# Table: work function and density of states near the Fermi level of films with (001) faces

Calculated work function and density of states near the Fermi level for 7 films with (001) faces are tabulated here. Method: vdW-DF-C09, program: SIESTA. The crystal structures had been relaxed with PBEsol before these calculations.

| crystal | crystal structure | film | work function (eV) | DOS within 0.2 eV of the Fermi level (states/eV per atom) |
|---|---|---|---|---|
| TiN(001) | rock salt | 18.9 Å | 2.94 | 0.39 |
| TiSi2(001) | Fddd | 10.6 Å | 3.60 | 0.58 |
| NbB(001) | Cmcm | 4.7 Å | 3.63 | 0.38 |
| RuO2(001) | rutile | 7.7 Å | 4.32 | 0.48 |
| NbS2(001) | rutile | 8.2 Å | 4.63 | 0.55 |
| NiSi(001) | P2_13 | 6.7 Å | 4.64 | 0.38 |
| NiAu(001) | C2/m | 8.6 Å | 5.06 | 1.31 |

Knowing the work function of a crystal here says little about its density of states near the Fermi level.